Calculations with PBE in VASP 6.6.1 supplied the volume per atom and density of the 13 crystals that contain boron shown in the table.

\begin{tabular}{lrrr}
\hline
crystal & structure & volume per atom (Å³) & density (g/cm³) \\
\hline
GaB3As4 & P-43m & 16.20 & 5.1 \\
Al4B3P & Cmmm & 15.76 & 2.3 \\
B2SbN & P6/mmm & 15.75 & 4.1 \\
Al4B3Sb & P1 & 15.12 & 3.6 \\
AlB2As3 & P-3m1 & 14.86 & 5.1 \\
PbB2 & P-6m2 & 14.47 & 8.8 \\
CeRh3B2 & P6/mmm & 13.45 & 9.7 \\
NaLiB2 & P-6m2 & 13.29 & 1.6 \\
Zr3TiB4 & Pm & 12.91 & 5.9 \\
Si3B2 & P6/mmm & 12.51 & 2.8 \\
TmAuB3 & Amm2 & 11.86 & 11.2 \\
YB3 & Cu3Au type & 11.56 & 4.4 \\
SiB2 & fluorite & 9.67 & 2.8 \\
\hline
\end{tabular}

The volume per atom ranges from 9.67 Å³ for SiB2 to 16.20 Å³ for GaB3As4. In these crystals, the density and the volume per atom do not appear to be related in any clear way.

A crystal's density is the ratio of the mean atomic mass to the volume per atom. For masses in u and volumes in Å³, this ratio multiplied by 1.6605 yields g/cm³. The mean volume per atom is 15.25 Å³ for the 3 crystals that contain aluminium and 13.17 Å³ for all other crystals in the table.